## Calculated elastic constant C13, mean nearest-neighbour distance and bulk modulus: crystals of space group P4/mmm that contain chlorine

Here you find 20 crystals of space group P4/mmm that contain chlorine. For each of them, the elastic constant C13, mean nearest-neighbour distance and bulk modulus were calculated with PET-OMAD-S in UPET, and the table shows the results.

```
crystal       C13 (GPa)  mean nearest-neighbour distance (Å)  bulk modulus (GPa)
Mg2CdPCl3         37.38                                 2.58               57.99
LiAgCl2           35.31                                 2.66               46.37
Mg2CdAsCl3        33.96                                 2.62               54.18
MgZr2N3Cl         33.42                                 2.21              160.99
Mg2CdSbCl3        30.54                                 2.72               48.88
Mg2CdPI2Cl        29.76                                 2.81               53.96
NaAgCl2           27.96                                 2.74               42.00
Mg2CdBiCl3        22.52                                 2.77               41.26
LuBi2ClO4         21.96                                 2.37               71.72
Cs2InAuCl6        17.18                                 2.74               29.13
Cs2GaTlCl6        15.62                                 2.79               26.29
Cs2CdSnCl6        12.88                                 2.84               27.63
CsSn2PCl6         11.92                                 2.88               26.52
Ca6SbPCl6         11.78                                 2.82               38.59
KSn2PCl6          10.95                                 2.85               25.38
Cs2GeSnCl6        10.11                                 2.86               26.73
K2NiCl4            8.82                                 2.46               13.54
Cs2SnPbBrCl5       7.95                                 3.01               24.48
Cs2SrSnCl6         7.57                                 3.00               23.35
K2PtCl4            6.68                                 2.56               13.62
```

- On the whole, the elastic constant C13 rises with the bulk modulus: where the bulk modulus is higher, the elastic constant C13 is mostly higher too.
- One exception is LuBi2ClO4, whose bulk modulus of 71.72 GPa is higher than the 46.37 GPa of LiAgCl2, whilst its elastic constant C13, 21.96 GPa, is lower than 35.31 GPa.
- Among the crystals in the table, 6 contain magnesium. Their mean elastic constant C13 is 31.26 GPa, compared with 14.76 GPa for all others.
- Look at the series Mg2CdPCl3 37.38 GPa, Mg2CdAsCl3 33.96 GPa, Mg2CdSbCl3 30.54 GPa, Mg2CdBiCl3 22.52 GPa. One element goes down its group from left to right, and the elastic constant C13 decreases every time.
- With 37.38 GPa, the elastic constant C13 of Mg2CdPCl3 is the highest in this table. The elastic constant C13 of K2PtCl4, 6.68 GPa, is the lowest.